## Calculated mean nearest-neighbour distance, Poisson's ratio, Young's modulus and elastic constant C12 of crystals that contain carbon

This table collects the calculated mean nearest-neighbour distance, Poisson's ratio, Young's modulus and elastic constant C12 of 12 crystals that contain carbon. MACE serves for all calculations, which use MACE-MPA-0.

| crystal | structure | mean nearest-neighbour distance (Å) | Poisson's ratio | Young's modulus (GPa) | C12 (GPa) |
|---|---|---|---|---|---|
| Hf5As4C | R-3m | 2.583 | 0.28 | 188.90 | 76.4 |
| Y2CO | R-3m | 2.486 | 0.24 | 189.23 | 81.2 |
| LaNbC2 | P4/mmm | 2.458 | 0.28 | 232.18 | 128.7 |
| ZrHf3CN3 | I4mm | 2.266 | 0.25 | 423.37 | 156.2 |
| Ti2RuC | P6_3/mmc | 2.254 | 0.38 | 132.55 | 136.3 |
| Hf2NbCN2 | I4mm | 2.223 | 0.29 | 365.26 | 224.1 |
| ZrHf2TiC2N2 | P4/mmm | 2.199 | 0.22 | 462.38 | 171.2 |
| TaW2CN2 | P3m1 | 2.182 | 0.34 | 307.77 | 231.1 |
| Ga2CS | R3m | 2.068 | 0.27 | 104.86 | 58.2 |
| Si5Ge2SnC4 | R3 | 2.024 | 0.33 | 131.31 | 91.7 |
| NaC | I4_1/acd | 1.936 | 0.37 | 38.89 | 46.9 |
| Si5SnC6 | P3m1 | 1.909 | 0.23 | 321.97 | 116.3 |

We find no clear trend linking the Young's modulus to the mean nearest-neighbour distance across these crystals. The largest mean nearest-neighbour distance belongs to Hf5As4C (2.583 Å) and the smallest mean nearest-neighbour distance to Si5SnC6 (1.909 Å).